I ran PBEsol calculations in Quantum ESPRESSO for 6 crystals of space group R-3m and collected their minimum direct gap, effective electron mass and effective hole mass in the table below. Before these calculations I had relaxed all crystal structures with PBE. Mean atomic mass is taken from the formula and is not an output of the runs.

```json
[
  {"crystal": "YAlN2", "minimum direct gap (eV)": 2.055, "electron mass (mₑ)": 0.31, "hole mass (mₑ)": 0.434, "mean atomic mass (u)": 36},
  {"crystal": "YGaN2", "minimum direct gap (eV)": 1.640, "electron mass (mₑ)": 0.41, "hole mass (mₑ)": 0.650, "mean atomic mass (u)": 47},
  {"crystal": "HfSi5N8", "minimum direct gap (eV)": 1.824, "electron mass (mₑ)": 0.45, "hole mass (mₑ)": 0.607, "mean atomic mass (u)": 31},
  {"crystal": "ZrSi5N8", "minimum direct gap (eV)": 1.483, "electron mass (mₑ)": 0.48, "hole mass (mₑ)": 0.615, "mean atomic mass (u)": 25},
  {"crystal": "CaCN2", "minimum direct gap (eV)": 4.296, "electron mass (mₑ)": 0.61, "hole mass (mₑ)": 0.859, "mean atomic mass (u)": 20},
  {"crystal": "TiSn3S8", "minimum direct gap (eV)": 0.519, "electron mass (mₑ)": 0.63, "hole mass (mₑ)": 0.935, "mean atomic mass (u)": 55}
]
```

I get the largest effective hole mass for TiSn3S8, at 0.935 mₑ, and the smallest effective hole mass for YAlN2, at 0.434 mₑ. As a rule in this table, a larger effective hole mass goes together with a larger effective electron mass. One pair that does not fit is YGaN2 (effective hole mass 0.650 mₑ, effective electron mass 0.41 mₑ) and HfSi5N8 (effective hole mass 0.607 mₑ, effective electron mass 0.45 mₑ). The effective hole mass of YGaN2 is larger, and still its effective electron mass is smaller.